Computed density, volume per atom and formation energy of crystals that contain thallium

The values below were calculated, not measured. They cover density, volume per atom and formation energy for 8 crystals that contain thallium and were obtained with SevenNet-0 in SevenNet 0.13.0. The mean atomic mass was not calculated but followed from the formula.

| crystal | structure | density (g/cm³) | mean atomic mass (u) | volume per atom (Å³) | formation energy (eV/atom) |
|---|---|---|---|---|---|
| TlCuF4 | R-3m | 7.0 | 57 | 13.60 | -1.52 |
| TlCuO2 | P6_3/mmc | 7.8 | 75 | 15.91 | -0.61 |
| YTlAgAuO4 | P3m1 | 8.0 | 83 | 17.16 | -1.39 |
| VTl2CS | P-6m2 | 8.3 | 101 | 20.07 | 0.33 |
| InTlBi2F8 | Cm | 5.5 | 74 | 22.56 | -2.17 |
| Tl2SnAs2S6 | P-3 | 4.9 | 79 | 27.05 | -0.31 |
| GaTlSe2 | I4/mcm | 6.5 | 108 | 27.78 | -0.58 |
| Tl2CdSnTe4 | I-42m | 6.9 | 144 | 34.66 | -0.34 |

On the whole, a higher mean atomic mass went with a larger volume per atom in this table. Against this tendency, YTlAgAuO4 had a higher mean atomic mass than InTlBi2F8 (83 u and 74 u) but a smaller volume per atom (17.16 Å³ and 22.56 Å³).

VTl2CS and Tl2SnAs2S6 were a further exception: VTl2CS had the higher mean atomic mass (101 u against 79 u), yet its volume per atom was smaller than that of Tl2SnAs2S6 (20.07 Å³ against 27.05 Å³). The largest volume per atom was found for Tl2CdSnTe4, at 34.66 Å³. The smallest volume per atom was that of TlCuF4, at 13.60 Å³.